## Crystals that contain lead: volume per atom and density

The table lists the volume per atom and density of 12 crystals that contain lead, calculated with LDA in SIESTA 5.4.2. Unlike the other columns, the mean atomic mass is obtained directly from the formula and not from the calculations.

```
crystal	volume per atom (Å³)	density (g/cm³)	mean atomic mass (u)
Ba2PbBi2 (Cmc2_1)	38.339	7.79	180
Pb3Te2Se (P-3m1)	31.321	8.45	159
SnPb4Se3S2 (R-3m)	26.648	7.78	125
WPbSe4 (P2/m)	23.687	8.26	118
FePb3N3 (P6_3/m)	17.887	9.54	103
SrSn2PbSe6 (P4/mmm)	28.646	5.83	101
PbS2 (I4/mcm)	22.624	6.64	90
GePbC2 (P3m1)	14.980	8.42	76
SnPbO3 (cubic perovskite)	13.380	9.28	75
SiPbP2 (P3m1)	25.154	4.91	74
BaTi2PbO6 (P4mm)	12.091	7.36	54
HfSiGePbO8 (P-1)	10.738	7.92	51
```

Where the mean atomic mass is higher, the volume per atom is mostly larger too. Contrary to this tendency, the volume per atom of FePb3N3 (17.887 Å³) is smaller than that of SiPbP2 (25.154 Å³), even though the mean atomic mass of FePb3N3 (103 u) is higher than that of SiPbP2 (74 u).

Ba2PbBi2 has the largest volume per atom in the table, 38.339 Å³. The smallest value, 10.738 Å³, belongs to HfSiGePbO8. The 3 crystals in the table that contain oxygen differ in mean volume per atom from the others: 12.070 Å³ compared with 25.476 Å³. SnPbO3 and SiPbP2 have nearly the same mean atomic mass (75 u and 74 u) but clearly different values of volume per atom (13.380 Å³ and 25.154 Å³).